Using SIESTA at the LDA level, the formation energy and lattice parameter c were obtained for 8 crystals of space group P31m that contain carbon. They are listed below.

| crystal | formation energy (eV/atom) | c (Å) |
|---|---|---|
| Ti5SiC6 | -0.454 | 4.2347 |
| Ta5SiC6 | -0.293 | 4.3847 |
| Nb5SiC6 | -0.243 | 4.4153 |
| Si6GeC5 | -0.025 | 5.2579 |
| SiSn5C6 | 0.675 | 5.6817 |
| GeSn6C5 | 0.802 | 6.0222 |
| Si6Ge5C | 0.081 | 6.1757 |
| GePb6C5 | 1.389 | 6.3046 |

There is a general tendency for the lattice parameter c to increase with the formation energy. The tendency does not hold for SiSn5C6 and Si6Ge5C. Although SiSn5C6 has the higher formation energy of the two (0.675 eV/atom, 0.081 eV/atom), its lattice parameter c of 5.6817 Å is smaller than the 6.1757 Å of Si6Ge5C. Crystals that contain germanium (4 of them) have an average lattice parameter c of 5.9401 Å, and the others one of 4.6791 Å.